## Calculated defect formation energy and maximum shift of a host atom for point defects in crystals that contain nitrogen

For 10 point defects in crystals that contain nitrogen, the table gives the defect formation energy and maximum shift of a host atom as calculated with PET-OMat-S. The calculations were run in UPET.

| crystal | crystal structure | defect | defect formation energy (eV) | max. shift of a host atom (Å) |
|---|---|---|---|---|
| GaInAsN | R3m | In vacancy, cell of 27 atoms | 3.4 | 0.399 |
| Al2GaN3 | P6_3mc | Al vacancy (site 2 of 2), cell of 47 atoms | 8.7 | 0.232 |
| Nb2VCN2 | I4/mmm | Nb vacancy, cell of 29 atoms | 1.6 | 0.150 |
| Ga3In2N5 | R3m | Li interstitial, cell of 31 atoms | 0.1 | 0.126 |
| Y3InN4 | R-3m | In vacancy, +1.2% biaxial strain in the (0001) plane, cell of 31 atoms | 4.7 | 0.121 |
| Zr3Ti2N5 | R-3m | N vacancy (site 1 of 3), cell of 39 atoms | 3.0 | 0.112 |
| Si3N4 | P6_3/m | Li interstitial, cell of 29 atoms | 0.0 | 0.070 |
| Al6PN5 | P3m1 | N vacancy (site 1 of 5), cell of 35 atoms | 4.9 | 0.055 |
| Al2GaInN4 | P-42m | In vacancy, cell of 31 atoms | 5.6 | 0.050 |
| TaWMo2N4 | P-6m2 | N vacancy (next to 3 Mo and 3 Ta), cell of 31 atoms | 3.0 | 0.029 |

I don't see a clear connection between the maximum shift of a host atom and the defect formation energy in these results.

The energies refer to neutral defects, with the pure elements as the source and sink for atoms.